The following table gives formation energy, band gap and mean nearest-neighbour distance for 16 crystals that contain lead. Each value is a calculated one. The method is LAK, and the program is VASP 6.6.1.

| crystal | structure | formation energy (eV/atom) | band gap (eV) | mean nearest-neighbour distance (Å) |
|---|---|---|---|---|
| SnPbSO2 | P4/mmm | −1.156 | 0.00 | 2.3281 |
| K2PbBr6 | P4/mnc | −1.373 | 0.89 | 2.9044 |
| MoPbO4 | I4_1/a | −2.188 | 3.17 | 1.9256 |
| ZnPbP2 | P-4m2 | −0.095 | 0.00 | 2.4867 |
| HfTiPb2O6 | R3m | −2.805 | 3.11 | 2.0742 |
| TiPbS3 | P4mm | −1.135 | 0.63 | 2.4246 |
| CsPbI3 | Cmcm | −1.395 | 2.90 | 3.4120 |
| ZrPb2O4 | I4/mmm | −2.307 | 2.39 | 2.1898 |
| CaPbO3 | I4/mcm | −1.885 | 0.42 | 2.2307 |
| Pb4TeSe3 | Pm-3m | −0.628 | 0.96 | 3.2073 |
| Mg2CdPb | F-43m | 0.130 | 0.00 | 3.2313 |
| GePbC2 | P-4m2 | 1.028 | 0.37 | 2.1130 |
| Na2MgPb | P6_3/mmc | −0.169 | 0.00 | 3.1807 |
| Zr2HfPb3O9 | P3m1 | −2.869 | 3.65 | 2.1249 |
| CaTi2PbO6 | Cmcm | −3.054 | 1.78 | 2.0920 |
| Ru4SiPb3 | R3 | 0.326 | 0.00 | 2.5269 |

The band gap tends to fall as the formation energy rises. When the formation energy is higher, the band gap is mostly smaller. An exception is MoPbO4. Its formation energy of −2.188 eV/atom is higher than the −3.054 eV/atom of CaTi2PbO6. Its band gap of 3.17 eV is larger than the 1.78 eV of CaTi2PbO6. A mean formation energy of −2.323 eV/atom holds for the 7 crystals that contain oxygen. The other crystals have a mean formation energy of −0.368 eV/atom.